The table below lists 8 point defects in crystals that contain titanium with their distance to the site's neighbours, change in volume per atom and gap between filled and empty levels. All values were calculated with PBEsol in GPAW.

| crystal | crystal structure | defect | mean distance to neighbours (Å) | change in volume (%) | gap between filled and empty levels (eV) |
|---|---|---|---|---|---|
| TiSn3S8 | R-3m | Bi-doped, cell of 24 atoms | 2.704 | 2.0 | 0.0 |
| TiPtGe | half-Heusler | Lu-doped, cell of 24 atoms | 2.679 | 2.3 | 0.0 |
| TiZnCdSe4 | I-4 | Hg-doped, −3% biaxial strain in the (001) plane, cell of 35 atoms | 2.641 | 0.0 | 0.6 |
| ZrTiPb2O6 | P4mm | 8.33% N | 2.180 | 0.9 | 0.0 |
| Sc2Ti2O7 | C2/m | 16.7% Mg | 2.140 | -0.2 | 0.0 |
| SrTiO3 | I4/mcm | Sn-doped, cell of 40 atoms | 2.029 | 1.4 | 2.0 |
| HfTiO4 | Pmma | 25% Pd | 2.006 | 0.6 | 1.1 |
| TiSi2O6 | C222 | Hf-doped, cell of 36 atoms | 1.937 | 1.8 | 4.2 |

The 5 crystals that contain oxygen have a mean gap between filled and empty levels of 1.5 eV. For the others the mean is 0.2 eV. If you compare pairs of crystals, the one with the larger distance to the site's neighbours mostly has the smaller gap between filled and empty levels. Compare Hg-doped TiZnCdSe4 with Sc2Ti2O7 with 16.7% Mg: Hg-doped TiZnCdSe4 has a larger distance to the site's neighbours (2.641 Å versus 2.140 Å), and still its gap between filled and empty levels of 0.6 eV is larger than the 0.0 eV of Sc2Ti2O7 with 16.7% Mg.